Crystals that contain zinc: minimum direct gaps

For 10 crystals that contain zinc, the minimum direct gaps were calculated with PBE+U using VASP 6.6.1, and the results are given below. Relaxed structures from r2SCAN served as input for the calculations reported here. Unlike the other columns, the mean atomic mass is determined by the composition alone and does not come from the calculations.

<table>
<tr><th>crystal</th><th>minimum direct gap (eV)</th><th>mean atomic mass (u)</th></tr>
<tr><td>Zn3Be2HgS6 (P3m1)</td><td>1.1</td><td>50.59</td></tr>
<tr><td>Mg2Zn3HgS6 (P3m1)</td><td>1.2</td><td>53.14</td></tr>
<tr><td>Zn5Te2Se3 (Imm2)</td><td>1.1</td><td>81.90</td></tr>
<tr><td>ZnHgS2 (P6_3mc)</td><td>0.5</td><td>82.52</td></tr>
<tr><td>Zn2Cd3Se2S3 (R3m)</td><td>0.8</td><td>72.21</td></tr>
<tr><td>Zn3Cd2HgS6 (P3m1)</td><td>1.0</td><td>67.83</td></tr>
<tr><td>CaZnO2 (I4_1/amd)</td><td>3.0</td><td>34.36</td></tr>
<tr><td>ZnGa2Se4 (I-4)</td><td>1.6</td><td>74.39</td></tr>
<tr><td>Mg3Zn2O5 (C2/m)</td><td>3.6</td><td>28.37</td></tr>
<tr><td>MgZnO2 (I4_1/amd)</td><td>3.2</td><td>30.42</td></tr>
</table>

For most crystals in the table, a larger minimum direct gap is accompanied by a lower mean atomic mass. Against this tendency, the mean atomic mass of ZnGa2Se4 (74.39 u) is higher than that of Zn3Be2HgS6 (50.59 u), even though the minimum direct gap of ZnGa2Se4 (1.6 eV) is larger than that of Zn3Be2HgS6 (1.1 eV).